Below are the maximum gap near the Fermi level and maximum atomic spin moment of 8 point defects in crystals that contain strontium. The values are results of HSE06 calculations carried out with VASP. The geometries were taken from earlier relaxations with PBEsol.

```
crystal,crystal structure,defect,max. gap near the Fermi level (eV),max. spin moment of an atom (μB)
SrMg2Sb2,P-3m1,"middle pair of Al dopants, cell of 30 atoms",0.79,0.000
Sr3AsCl3,Pm-3m,"Cl vacancy, cell of 27 atoms",1.00,0.024
NaSrAs,P-62m,"Se-doped, cell of 27 atoms",1.02,0.014
Sr2SbCl,P3m1,"Sr vacancy (6-fold site), cell of 35 atoms",1.27,0.227
SrGa2Te2Se2,Cccm,"Ga vacancy, cell of 27 atoms",1.55,0.172
SrTiO3,I4/mcm,"Re-doped, cell of 40 atoms",2.12,1.635
Sr6HfO8,Fm-3m,12.5% Br,2.14,0.026
SrF2,I4/mmm,"Sr vacancy, −2.25% biaxial strain in the (001) plane, cell of 23 atoms",8.31,0.217
```

Re-doped SrTiO3 has the largest maximum atomic spin moment (1.635 μB) and SrMg2Sb2 (middle pair of Al dopants) the smallest (0.000 μB). The maximum gap near the Fermi level and the maximum atomic spin moment tend to increase together: crystals with a larger maximum gap near the Fermi level mostly have a larger maximum atomic spin moment. Sr6HfO8 with 12.5% Br has a larger maximum gap near the Fermi level than the Sr vacancy in Sr2SbCl (2.14 eV against 1.27 eV), but its maximum atomic spin moment is smaller (0.026 μB against 0.227 μB). Although Re-doped SrTiO3 and Sr6HfO8 with 12.5% Br are close in maximum gap near the Fermi level, at 2.12 eV and 2.14 eV, their maximum atomic spin moment values of 1.635 μB and 0.026 μB are clearly different.